## Outward shift of the neighbours, defect formation energy and maximum shift of a host atom calculated for point defects in crystals that contain zinc

The table lists the outward shift of the neighbours, defect formation energy and maximum shift of a host atom of 13 point defects in crystals that contain zinc, as calculated with PBEsol in Quantum ESPRESSO.

| crystal | crystal structure | defect | mean outward shift of neighbours (Å) | defect formation energy (eV) | max. shift of a host atom (Å) |
|---|---|---|---|---|---|
| ZnCd5O6 | P-3m1 | Zn-on-Cd antisite (site 2 of 3), cell of 36 atoms | -0.14 | -0.35 | 0.137 |
| ZnAl2O4 | spinel | Al-on-Zn antisite, cell of 28 atoms | -0.12 | -0.27 | 0.125 |
| InGaZnO4 | R3m | O vacancy (next to 3 Ga), cell of 27 atoms | -0.10 | 4.27 | 0.112 |
| ZnCd5Se3S3 | P3m1 | S-on-Se antisite (site 3 of 3), cell of 36 atoms | -0.09 | -0.21 | 0.097 |
| MnZn | CsCl type | Mn-on-Zn antisite, cell of 32 atoms | -0.05 | 0.67 | 0.047 |
| Sr4MgZnN4 | Cmmm | N vacancy (next to 1 Mg), cell of 29 atoms | 0.03 | 1.31 | 0.168 |
| Zn2TeS | R3m | S vacancy, cell of 27 atoms | 0.06 | 3.28 | 0.781 |
| ZnCu2SiSe4 | I-4 | Zn-on-Cu antisite (site 2 of 2), cell of 32 atoms | 0.06 | 0.57 | 0.068 |
| Mg2ZnCdO4 | P4/mmm | Cd-on-Mg antisite, cell of 32 atoms | 0.12 | 3.33 | 0.128 |
| Zn2Co3O8 | P6_3mc | Zn-on-Co antisite, cell of 26 atoms | 0.13 | 1.53 | 0.199 |
| MgZn2Cd3O6 | P3m1 | Cd-on-Mg antisite, cell of 48 atoms | 0.17 | 3.25 | 0.185 |
| Zn3BeO4 | I-42m | O vacancy, cell of 31 atoms | 0.36 | 3.93 | 0.358 |
| ZnCdO2 | R3m | Zn vacancy, cell of 27 atoms | 0.39 | 5.36 | 0.435 |

The largest outward shift of the neighbours in the table is found for the Zn vacancy in ZnCdO2 (0.39 Å), the smallest for the Zn-on-Cd antisite in ZnCd5O6 (-0.14 Å). Crystals with a higher defect formation energy tend to have a larger outward shift of the neighbours as well. An exception is formed by the O vacancy in InGaZnO4 and the Zn-on-Co antisite in Zn2Co3O8: the defect formation energy of the O vacancy in InGaZnO4 (4.27 eV) is higher than that of the Zn-on-Co antisite in Zn2Co3O8 (1.53 eV), yet its outward shift of the neighbours (-0.10 Å) is smaller than that of the Zn-on-Co antisite in Zn2Co3O8 (0.13 Å). Only neutral defects are considered, and the energies are stated for exchange of atoms with the pure elements.